For 13 crystals that contain selenium we calculated the net spin moments per atom with PBE in CP2K, and the table collects the results. The crystal structures were relaxed beforehand with rev-vdW-DF2, and these calculations start from those structures. The mean atomic mass is just the formula's atomic masses averaged, so it is not an output of the calculations.

| crystal | structure | net moment per atom (μB) | mean atomic mass (u) |
|---|---|---|---|
| VWTe3Se | P3m1 | 0.142 | 116.1 |
| ReWSe4 | P-6m2 | 0.085 | 114.3 |
| ReSnSe4 | P3m1 | 0.150 | 103.5 |
| ReSnSe4 | P-3m1 | 0.160 | 103.5 |
| ZrPtMoSe6 | R3 | 0.000 | 95.1 |
| TaCrSe4 | Pmn2_1 | 0.469 | 91.5 |
| V3WTe2Se6 | P3m1 | 0.228 | 88.8 |
| VMoSe4 | P-6m2 | 0.155 | 77.1 |
| NbCrSe4 | Pmn2_1 | 0.429 | 76.8 |
| MnFeSe2 | P-4m2 | 0.904 | 67.2 |
| MnPSe3 | C2/m | 0.935 | 64.6 |
| Cr2SeBr2O | Pmm2 | 1.000 | 59.8 |
| Cr4Se3Cl4O | Pmm2 | 1.005 | 50.2 |

If you sort by net spin moment per atom, the mean atomic mass tends to drop as you go along. It is a tendency, not a strict rule. Not every pair fits. For VWTe3Se the net spin moment per atom is 0.142 μB and for ZrPtMoSe6 it is 0.000 μB, so VWTe3Se is ahead there. Its mean atomic mass, however, is higher: 116.1 u for VWTe3Se, 95.1 u for ZrPtMoSe6.